**Density, Fermi velocity and volume per atom of crystals that contain carbon**

The density, Fermi velocity and volume per atom given below for 11 crystals that contain carbon come from calculations with optB86b-vdW in VASP. The mean atomic mass is not a result of the calculations but follows directly from the formula.

| crystal | structure | density (g/cm³) | mean Fermi velocity (×10⁵ m/s) | volume per atom (Å³) | mean atomic mass (u) |
|---|---|---|---|---|---|
| SiC | WC type | 3.6 | 10.71 | 9.1 | 20.0 |
| VWC2 | Pmm2 | 10.9 | 2.89 | 9.9 | 64.7 |
| TiC | rock salt | 4.9 | 5.62 | 10.1 | 29.9 |
| TaVC2 | P4/mmm | 10.4 | 5.14 | 10.2 | 64.0 |
| MoC | rock salt | 8.7 | 5.80 | 10.3 | 54.0 |
| TiTaC2 | P4/mmm | 9.9 | 6.76 | 10.6 | 63.2 |
| ZrVC2 | R-3m | 6.4 | 3.91 | 10.8 | 41.5 |
| ZrTaC2 | R-3m | 10.3 | 7.13 | 11.9 | 74.0 |
| ZrNbC2 | R-3m | 7.2 | 6.03 | 12.1 | 52.0 |
| NbVC | P3m1 | 6.9 | 2.31 | 12.5 | 52.0 |
| Nb2GaC | R-3m | 7.7 | 4.79 | 14.5 | 66.9 |

The density is highest for VWC2 (10.9 g/cm³) and lowest for SiC (3.6 g/cm³). There is a general tendency for the mean atomic mass to be higher where the density is higher. VWC2 and ZrTaC2 run against this tendency. Although the density of VWC2 is higher, 10.9 g/cm³ as against 10.3 g/cm³, its mean atomic mass (64.7 u) is lower than that of ZrTaC2 (74.0 u). The lower density of ZrTaC2 compared with VWC2 comes from its larger volume per atom, 11.9 Å³ against 9.9 Å³. Since density is mean atomic mass over volume per atom, this more than makes up for the heavier atoms of ZrTaC2. TaVC2 and Nb2GaC also go against the tendency: TaVC2 has the higher density (10.4 g/cm³ against 7.7 g/cm³), yet its mean atomic mass is lower than that of Nb2GaC (64.0 u against 66.9 u). The volume per atom of Nb2GaC is 14.5 Å³, against 10.2 Å³ for TaVC2. Because density is the mean atomic mass divided by this volume, the extra room makes Nb2GaC the less dense crystal even though its atoms are heavier. Each step down the group increases the density, as the series ZrVC2 6.4 g/cm³, ZrNbC2 7.2 g/cm³, ZrTaC2 10.3 g/cm³ shows.